## Computed Young's modulus, transverse speed of sound and mean nearest-neighbour distance for a set of crystals that contain palladium

Each row of the table corresponds to one of 14 crystals that contain palladium and gives its Young's modulus, transverse speed of sound and mean nearest-neighbour distance. The values were calculated with PET-OMat-S using UPET.

| crystal | structure | Young's modulus (GPa) | transverse speed of sound (km/s) | mean nearest-neighbour distance (Å) |
|---|---|---|---|---|
| Pd2Pt7 | P-31m | 114.5 | 1.47 | 2.7901 |
| CuPdSnBi | Pmm2 | 61.5 | 1.53 | 2.7099 |
| NiPd3Pt2Si3 | Amm2 | 88.3 | 1.67 | 2.4180 |
| NiPdS2 | Pmm2 | 55.2 | 1.90 | 2.2322 |
| DyFePd4 | P-6m2 | 113.3 | 2.04 | 2.7100 |
| Ni3PdSi8 | Pm-3m | 74.9 | 2.31 | 2.3763 |
| MnCoNi2Pd2Pt2 | Pmmm | 205.3 | 2.50 | 2.6416 |
| NiPd | P4/mmm | 175.3 | 2.51 | 2.6267 |
| SrPd2O6 | P-31m | 86.6 | 2.52 | 2.0420 |
| Fe3Co2Pd | P4/mmm | 181.9 | 2.79 | 2.4923 |
| Ti3Pd3Si2Ge | P-62m | 160.4 | 2.92 | 2.5273 |
| Ni6Pd | Immm | 215.3 | 2.94 | 2.4640 |
| MnFeNi9Pd | Amm2 | 221.5 | 3.08 | 2.4870 |
| Co6PdRu | Pmm2 | 243.2 | 3.12 | 2.4807 |

As a rule, though not without exceptions, the crystals whose transverse speed of sound is higher are also those whose Young's modulus is higher. Set against Pd2Pt7, Ni3PdSi8 breaks the pattern: with 2.31 km/s its transverse speed of sound is higher than the 1.47 km/s of Pd2Pt7, but with 74.9 GPa its Young's modulus is lower than the 114.5 GPa of Pd2Pt7. Of all entries, Co6PdRu has the highest transverse speed of sound, at 3.12 km/s, while Pd2Pt7 has the lowest transverse speed of sound, at 1.47 km/s.